Exercise: band gap and electron affinity for a set of films that contain silicon

We calculated the band gap and electron affinity for 15 films that contain silicon with HSE06 in VASP. The results are given in the table. We took the crystal structures as previously relaxed with PBE.

| crystal | crystal structure | film | band gap (eV) | electron affinity (eV) |
|---|---|---|---|---|
| SiCO4(110) | C222_1 | 4.5 Å | 8.33 | 1.7 |
| K2SiBrF5(110) | – | 12 Å, Br at the surface | 2.77 | 2.1 |
| SiO2(110) | C222_1 | 4.4 Å | 7.27 | 2.4 |
| SiGe2(100) | Pmn2_1 | 4.0 Å, H-capped | 2.88 | 2.6 |
| ZrSiO4(001) | I4_1/a | 13.3 Å | 5.72 | 2.8 |
| BeSiN2(110) | I-42d | 5.8 Å | 4.29 | 2.8 |
| SiGe5(11-20) | P3m1 | 6.0 Å, H-capped | 1.97 | 3.1 |
| Si2Ge(100) | I-4m2 | 7.9 Å, H-capped | 1.93 | 3.2 |
| Mg2SiSnN4(100) | I-4 | 4.7 Å | 1.65 | 3.4 |
| Mg2Si(110) | – | 11 Å, Mg at the surface | 0.70 | 3.5 |
| Si2Sn(100) | C2/m | 18.5 Å, H-capped | 1.11 | 3.6 |
| Si5SnC6(10-10) | P31m | 14.3 Å | 2.60 | 3.8 |
| Si7Te2S12(110) | – | 14 Å, Te at the surface | 2.50 | 3.9 |
| Si2GeN4(010) | P2_1/m | 7.5 Å | 2.06 | 4.6 |
| HfSiO4(110) | F-43m | 8.8 Å | 1.78 | 5.0 |

In this set, the band gap ranged from 0.70 eV for Mg2Si(110) to 8.33 eV for SiCO4(110). As a rule, though not without exceptions, the crystals with the larger electron affinity were those with the smaller band gap. One exception was Si5SnC6(10-10). Its electron affinity of 3.8 eV was larger than the 3.2 eV of Si2Ge(100), but its band gap of 2.60 eV was larger than the 1.93 eV of Si2Ge(100).